### Calculated values of maximum gap near the Fermi level and outward shift of the neighbours for point defects in crystals that contain potassium

For 10 point defects in crystals that contain potassium, the maximum gap near the Fermi level and outward shift of the neighbours were calculated with r2SCAN using VASP 6.6.1. The results are given in the table below.

\begin{tabular}{lrrrr}
\hline
crystal & crystal structure & defect & max. gap near the Fermi level (eV) & mean outward shift of neighbours (Å) \\
\hline
RbKAu2 & Heusler & Rb-on-K antisite, cell of 32 atoms & 0.240 & 0.1 \\
K4ZnAsP & R3m & Zn vacancy, cell of 27 atoms & 0.828 & -1.0 \\
K4CdP2 & R-3m & K vacancy (10-fold site), cell of 27 atoms & 1.095 & -0.1 \\
KH2N & P2\_1/m & H vacancy, cell of 31 atoms & 1.432 & 0.1 \\
CsKHCl & P4mm & H vacancy, cell of 31 atoms & 2.189 & 0.7 \\
K2MoO4 & spinel & Mo vacancy, cell of 27 atoms & 2.386 & -0.5 \\
KH & rock salt & H vacancy, cell of 31 atoms & 2.459 & 0.1 \\
K3TaO8 & I-42m & O vacancy (5-fold site), cell of 23 atoms & 3.765 & -0.6 \\
K2BrCl & P4/mmm & Cl vacancy, cell of 31 atoms & 3.986 & 0.1 \\
KNaCl2 & P4/mmm & Cl vacancy (next to 4 K and 2 Na), cell of 31 atoms & 4.412 & 0.0 \\
\hline
\end{tabular}

Of the crystals in the table, the Cl vacancy in KNaCl2 had the largest maximum gap near the Fermi level (4.412 eV) and the Rb-on-K antisite in RbKAu2 the smallest maximum gap near the Fermi level (0.240 eV). Within this table, the outward shift of the neighbours could not be predicted from the maximum gap near the Fermi level.